### Crystals that contain germanium: volume per atom and density

The values of volume per atom and density in the table come from PBE calculations in GPAW on 12 crystals that contain germanium. We derive the mean atomic mass from the formula, not from the calculations.

```
crystal	volume per atom (Å³)	density (g/cm³)	mean atomic mass (u)
GeSn (R-3m)	30.22	5.3	95.67
GeSe4C (Cc)	27.17	4.1	66.75
SiGeSnAs4 (P2)	24.98	4.9	74.16
Si3Ge4Pb (Cm)	24.38	5.0	72.75
Si4Ge3Sn (Pm)	23.33	4.0	56.12
SiGe3 (Cm)	22.95	4.4	61.49
GeAs3 (Im-3m)	20.21	6.1	74.35
GeSn6C5 (Cm)	18.23	6.4	70.41
YNbBe2Ge2 (P-3m1)	15.68	6.1	57.52
FePtGe2 (P2_1)	15.01	11.0	99.05
ScCo6Ge6 (P6/mmm)	13.24	8.1	64.18
ZrHfTiGeO8 (P2)	12.85	5.6	43.18
```

The volume per atom ranges from 12.85 Å³ for ZrHfTiGeO8 to 30.22 Å³ for GeSn. A larger volume per atom tends to go with a lower density in this set. An exception is GeSn, whose volume per atom of 30.22 Å³ is larger than that of Si4Ge3Sn (23.33 Å³), while its density, 5.3 g/cm³, is higher than that of Si4Ge3Sn, 4.0 g/cm³. Although the atoms of GeSn take up more room than those of Si4Ge3Sn, GeSn has the higher density. Density is mean atomic mass over volume per atom, and the mean atomic mass of GeSn (95.67 u) exceeds that of Si4Ge3Sn (56.12 u). The mean volume per atom reaches 24.19 Å³ among the 4 crystals that contain tin and 18.94 Å³ among the rest.